# Calculated mean nearest-neighbour distance and maximum atomic spin moment for films with (100) faces that contain arsenic

For 8 films with (100) faces that contain arsenic, the mean nearest-neighbour distance and maximum atomic spin moment were calculated with PBEsol using the unnamed code. The results are collected in the following table.

\begin{tabular}{lrrrr}
\hline
crystal & crystal structure & film & mean nearest-neighbour distance (Å) & max. spin moment of an atom (μB) \\
\hline
LaMnAs(100) & P4/nmm & 8.0 Å & 2.52 & 1.797 \\
LaPrMn2As2(100) & – & 8 Å, Pr at the surface & 2.51 & 2.120 \\
KMnCoAs2(100) & I-4m2 & 3.8 Å & 2.48 & 3.151 \\
BaFe2As2(100) & I4/mmm & 5.9 Å & 2.46 & 1.925 \\
EuMnCoAs2(100) & I-4m2 & 7.9 Å & 2.42 & 6.720 \\
Th2Co3NiAs4(100) & – & 8 Å, Ni at the surface & 2.42 & 0.305 \\
ThCo2As2(100) & P4/nmm & 4.1 Å & 2.36 & 0.000 \\
Mn4AsP3(100) & – & 10 Å, As at the surface & 2.28 & 2.248 \\
\hline
\end{tabular}

For the crystals considered here, the mean nearest-neighbour distance and the maximum atomic spin moment vary largely independently of each other.